For 9 crystals of four elements, the maximum atomic spin moment and formation energy given here were computed at the LDA level using GPAW 26.7.0.

| crystal | max. spin moment of an atom (μB) | formation energy (eV/atom) |
|---|---|---|
| FeCoPb2O6 (Fm-3m) | 2.4 | -1.29 |
| VGaAg2Te4 (I-4) | 1.7 | -0.07 |
| Hf2NbVO8 (Cmm2) | 1.6 | -3.30 |
| Zn2Co4AgAu (P2_1/m) | 1.4 | 0.19 |
| CaZrCo5Ni5 (Cmm2) | 1.4 | -0.08 |
| CaHfCo5Ni5 (Cmm2) | 1.4 | -0.07 |
| CaTaCo5Ni5 (Cmm2) | 1.4 | 0.04 |
| HfNbV2O8 (P2/m) | 1.2 | -3.00 |
| V2CdCuO7 (C2) | 0.6 | -2.03 |

Among the crystals listed, FeCoPb2O6 has the largest maximum atomic spin moment, at 2.4 μB, while V2CdCuO7 has the smallest, at 0.6 μB. No clear relation between the maximum atomic spin moment and the formation energy is apparent in this table.